**Maximum zone-centre phonon frequency without LO shift, longitudinal speed of sound and elastic constant C33 of crystals of space group R-3m**

The maximum zone-centre phonon frequency without LO shift, longitudinal speed of sound and elastic constant C33 shown for the following 17 crystals of space group R-3m were obtained by calculation, with EAM as the method and LAMMPS as the code. Mean atomic masses are derived from the formulas and are not outputs of the calculations.

```
crystal   mean atomic mass (u)  max. phonon at Γ, no LO shift (cm⁻¹)  longitudinal speed of sound (km/s)  C33 (GPa)
AgW3                    164.85                                 227.6                                 5.0      435.6
Fe6CoPt                  73.64                                 291.2                                 5.6      384.7
FeCoPt2                 126.23                                 247.5                                 4.2      323.9
Co2Ni2Pd                 68.33                                 298.9                                 5.2      301.8
AuPt                    196.03                                 143.5                                 3.5      290.6
Fe2CoNi                  57.33                                 294.9                                 5.0      287.1
Co2NiPd                  70.74                                 307.3                                 5.0      276.7
Fe4Ni3                   57.07                                 287.7                                 4.9      273.3
FeNi2Pt                  92.08                                 291.2                                 4.3      268.9
Ti3Mo2                   67.10                                 299.2                                 6.0      268.0
Co2Ni2Ag                 68.62                                 295.1                                 4.8      256.2
CoCu3                    62.39                                 290.2                                 4.8      238.9
Zr2FeCu3                 71.49                                 361.4                                 5.3      238.3
Cu6Au                    82.61                                 262.8                                 3.8      236.0
Fe5Cu3                   58.73                                 273.9                                 4.6      233.5
NiAg                     83.28                                 224.6                                 4.3      200.2
Al2Co2Cu                 47.08                                 303.5                                 4.8      170.9
```

In most cases, a crystal whose longitudinal speed of sound is higher also has a higher maximum zone-centre phonon frequency without LO shift. One exception is AgW3. Its longitudinal speed of sound of 5.0 km/s is higher than the 4.3 km/s of FeNi2Pt, but its maximum zone-centre phonon frequency without LO shift, 227.6 cm⁻¹, is lower than that of FeNi2Pt, 291.2 cm⁻¹.